**Density of states near the Fermi level and change in volume per atom for a set of point defects in crystals that contain copper**

Consider 8 point defects in crystals that contain copper. For each of them, density of states near the Fermi level and change in volume per atom were calculated with PBEsol, using GPAW 26.7.0, and the results are collected in the table.

| crystal | crystal structure | defect | DOS within 0.4 eV of the Fermi level (states/eV per atom) | change in volume (%) |
|---|---|---|---|---|
| Cu3Sn | Pmmn | 16.7% Ag | 0.3 | 5.539 |
| CaHfCu7Hg3 | Pm | 14.3% Ag | 0.5 | 3.352 |
| Al2Cu | I4/mcm | 12.5% Ti | 0.4 | 2.908 |
| ScInCu2 | Heusler | Pt-doped, cell of 32 atoms | 0.4 | 0.802 |
| CoCuSi4 | R-3m | Fe-doped, cell of 24 atoms | 0.3 | -0.213 |
| Al5CuWMo | P4/mmm | Co-doped, cell of 32 atoms | 0.2 | -0.921 |
| CuSe2 | Pa-3 | 12.5% S | 0.6 | -1.869 |
| Cu2AgSn | Pmm2 | 25% Zn | 0.3 | -3.411 |

At the top of the range stands Cu3Sn with 16.7% Ag, with a change in volume per atom of 5.539 %. At the bottom stands Cu2AgSn with 25% Zn, with -3.411 %. Within this table, change in volume per atom and density of states near the Fermi level show no clear relation.